This table lists entropy at 298 K, density of states near the Fermi level and formation energy for 15 crystals that contain rhodium, all calculated with PBEsol in VASP.

```
crystal       structure  entropy at 298 K (J/(K·mol of atoms))  DOS within 0.2 eV of the Fermi level (states/eV per atom)  formation energy (eV/atom)
Li2GaRh           F-43m                                  25.88                                                      0.326                     -0.4596
CaRh2Si2         I4/mmm                                  25.62                                                      0.315                     -1.0153
Al3PtRhRu          P4mm                                  27.17                                                      0.226                     -0.9530
MgRh          CsCl type                                  29.86                                                      0.625                     -0.3853
NbRh             P4/mmm                                  34.56                                                      0.809                     -0.4300
Nb3Rh             Pm-3n                                  33.34                                                      0.770                     -0.2848
LiGa2Rh         Heusler                                  31.93                                                      0.382                     -0.5682
ZnRh          CsCl type                                  32.27                                                      0.794                     -0.3614
NiRh3             P-6m2                                  32.08                                                      1.825                      0.0745
TaRh             P4/mmm                                  37.41                                                      0.743                     -0.4760
VRh              P4/mmm                                  32.26                                                      1.076                     -0.3737
RhO2             rutile                                  15.44                                                      0.593                     -0.9465
Li2InRh           F-43m                                  28.85                                                      0.354                     -0.3561
Al3PtRhIr          P4mm                                  30.25                                                      0.233                     -0.9867
PtRhSi     half-Heusler                                  28.18                                                      0.323                     -0.8274
```

Roughly speaking, crystals with a higher density of states near the Fermi level tend to have a higher entropy at 298 K too. One exception is RhO2 against Al3PtRhIr: RhO2 has the higher density of states near the Fermi level (0.593 states/eV per atom versus 0.233 states/eV per atom), but its entropy at 298 K is lower, 15.44 J/(K·mol of atoms) versus 30.25 J/(K·mol of atoms). Here's a clean series where only one element changes down the group: VRh 32.26 J/(K·mol of atoms), NbRh 34.56 J/(K·mol of atoms), TaRh 37.41 J/(K·mol of atoms). Entropy at 298 K climbs at each step.